We calculated the band gap and surface energy of 13 films with (11-20) faces with PBE in VASP, and the results are listed below.

```
crystal            crystal structure   film  band gap (eV)  surface energy (J/m²)
ZrNb3C4(11-20)                  R-3m  6.4 Å          0.000                   3.03
ZrHf3N4(11-20)                  R-3m  8.0 Å          0.000                   2.68
TaW2N3(11-20)                  P-6m2  7.3 Å          0.000                   1.94
CuPt(11-20)                     R-3m  6.8 Å          0.000                   1.84
ZrC(11-20)                       R3m  8.2 Å          0.000                   1.75
NiPd(11-20)                  WC type  6.8 Å          0.000                   1.54
CoNiSi3Ge(11-20)                 R3m  7.7 Å          0.000                   1.27
Al2AsP(11-20)                   P3m1  4.0 Å          2.096                   0.60
KYS2(11-20)                     R-3m  4.0 Å          3.034                   0.48
Ga4CdAs4Se(11-20)                R3m  4.1 Å          1.651                   0.37
BaCd2Sb2(11-20)                P-3m1  4.9 Å          1.114                   0.36
Ga2InSb2As(11-20)               P3m1  8.8 Å          0.739                   0.33
ZnHgSeS(11-20)                  P3m1  4.1 Å          2.042                   0.14
```

As a rule of thumb, the surface energy tends to be lower where the band gap is larger. There are exceptions. Not every crystal fits, though. Al2AsP(11-20) has a larger band gap than Ga2InSb2As(11-20) (2.096 eV against 0.739 eV), yet a higher surface energy (0.60 J/m² against 0.33 J/m²). KYS2(11-20) is a further exception. Its band gap is larger than that of BaCd2Sb2(11-20) (3.034 eV against 1.114 eV), yet its surface energy is higher than that of BaCd2Sb2(11-20) (0.48 J/m² against 0.36 J/m²). On average, the surface energy is 2.49 J/m² for the 3 crystals that contain zirconium and 0.89 J/m² for the rest. The surface energy ranges from 0.14 J/m² for ZnHgSeS(11-20) up to 3.03 J/m² for ZrNb3C4(11-20).